A table of density of states near the Fermi level and volume per atom for crystals of three elements

I calculated the density of states near the Fermi level and volume per atom of 6 crystals of three elements with PBEsol, using SIESTA, and the values are collected below.

| crystal | structure | DOS within 0.2 eV of the Fermi level (states/eV per atom) | volume per atom (Å³) |
|---|---|---|---|
| VMoC2 | P4/mmm | 0.539 | 9.595 |
| TaMo3C4 | Pm-3m | 0.534 | 10.419 |
| Hf2CN | R-3m | 0.218 | 11.901 |
| HfGaAu2 | Heusler | 0.327 | 17.448 |
| LiAuSn | P6_3/mmc | 0.266 | 19.162 |
| GeSn2C | P3m1 | 0.204 | 22.329 |

At the top of the range in density of states near the Fermi level is VMoC2 with 0.539 states/eV per atom, at the bottom GeSn2C with 0.204 states/eV per atom. The volume per atom and the density of states near the Fermi level tend to run against each other: a larger volume per atom mostly comes with a lower density of states near the Fermi level. An exception to this tendency: HfGaAu2 has a volume per atom of 17.448 Å³, above the 11.901 Å³ of Hf2CN, but its density of states near the Fermi level (0.327 states/eV per atom) is higher than that of Hf2CN (0.218 states/eV per atom).